For 7 crystals that contain ruthenium, the Young's modulus, minimum optical phonon frequency and mean nearest-neighbour distance were calculated with PBEsol using the unnamed code, and the results are given below.

| crystal | structure | Young's modulus (GPa) | min. optical phonon at Γ (cm⁻¹) | mean nearest-neighbour distance (Å) |
|---|---|---|---|---|
| TiTaRuW | F-43m | 228.1 | 159.71 | 2.707 |
| NbAlPtRu | P4mm | 237.4 | 101.26 | 2.611 |
| Al4Co2CuRu | I4/mmm | 260.3 | 148.11 | 2.453 |
| Al3NiRhRu | P4mm | 285.2 | 121.88 | 2.528 |
| Ti4NbRu5 | P4/m | 290.0 | 136.17 | 2.637 |
| NiRuSi2 | Pmn2_1 | 301.5 | 121.82 | 2.330 |
| RuOsB4 | Pmm2 | 450.2 | 110.53 | 1.932 |

Among the listed crystals, the mean nearest-neighbour distance of TiTaRuW is largest and that of RuOsB4 is smallest, with 2.707 Å and 1.932 Å respectively. The mean nearest-neighbour distance and the Young's modulus largely run in opposite directions: the higher the Young's modulus, the smaller the mean nearest-neighbour distance in most cases. An exception to this tendency is Ti4NbRu5: its Young's modulus is higher than that of Al4Co2CuRu (290.0 GPa against 260.3 GPa), yet its mean nearest-neighbour distance is larger (2.637 Å against 2.453 Å).